Minimum direct gaps for a set of crystals that contain aluminium

For 13 crystals that contain aluminium, the minimum direct gaps were calculated with r2SCAN using GPAW. The results are collected in the following table. The structures used here are those obtained from a relaxation with PBEsol. The column for mean atomic mass requires no calculation of the kind described above. It is determined by the formula.

```
crystal             minimum direct gap (eV)  mean atomic mass (u)
Al2O3 (R3m)                           5.016                    20
SrZrAl2O6 (R32)                       4.008                    33
AlInO3 (R3)                           3.232                    38
Al3As2P (P3m1)                        2.713                    44
Al3AsP2 (I-4m2)                       2.221                    36
LuAlP2 (P3m1)                         2.142                    66
Al4GaAs5 (Imm2)                       1.859                    55
YScAlN3 (Imm2)                        1.547                    34
AlGaIn2S5O (Cm)                       1.231                    50
Al5GaSb6 (P3m1)                       1.046                    78
Al2Ga2Sb3P (P-4m2)                    0.956                    74
Al2SbP (R3m)                          0.847                    52
AlGa7Sb3As5 (Cm)                      0.282                    78
```

There is a general tendency for the mean atomic mass to be lower in crystals whose minimum direct gap is larger. The tendency does not hold for Al3As2P and YScAlN3. Although the minimum direct gap of Al3As2P is larger (2.713 eV, compared with 1.547 eV), its mean atomic mass of 44 u is higher than the 34 u of YScAlN3. For the 4 entries that contain antimony, the minimum direct gap averages 0.783 eV. The remaining entries average 2.663 eV.